# Density of states near the Fermi level, surface energy and work function in a set of films that contain niobium

GPAW 26.7.0 was used with r2SCAN for all entries. The table holds density of states near the Fermi level, surface energy and work function. It covers 11 films that contain niobium.

```
crystal	crystal structure	film	DOS within 0.2 eV of the Fermi level (states/eV per atom)	surface energy (J/m²)	work function (eV)
NbC(001)	rock salt	11.1 Å	0.34	1.6	3.648
Nb2MoSi6(001)	C222	19.6 Å	0.45	2.2	3.879
Nb2C(100)	Pnma	16.3 Å	0.47	3.3	3.255
Nb2Al3Ni(10-10)	P6_3/mmc	13.3 Å	0.51	2.2	4.095
NbGe2(11-20)	P6_222	5.8 Å	0.58	1.8	4.176
Ta2NbIr(110)	Heusler	9.0 Å	0.71	2.7	4.635
NbWSi2Ge2(100)	C2/m	4.1 Å	0.72	1.7	4.497
NbAlRu2(110)	Heusler	4.3 Å	0.75	2.6	4.590
NbAlCo2(110)	P4/mmm	5.9 Å	0.78	2.5	4.359
TaNbP2(010)	Pmm2	5.0 Å	0.82	2.8	4.621
NbAlNi2(110)	Heusler	6.3 Å	0.87	2.1	4.330
```

Compare the density of states near the Fermi level with the work function. Crystals with a higher density of states near the Fermi level mostly have a larger work function too. This is a tendency, not a rule. Not every pair fits. NbAlNi2(110) has the higher density of states near the Fermi level, 0.87 states/eV per atom compared with 0.71 states/eV per atom for Ta2NbIr(110). Its work function, 4.330 eV, is smaller than the 4.635 eV of Ta2NbIr(110). The top value of the density of states near the Fermi level belongs to NbAlNi2(110): 0.87 states/eV per atom. The bottom value belongs to NbC(001): 0.34 states/eV per atom.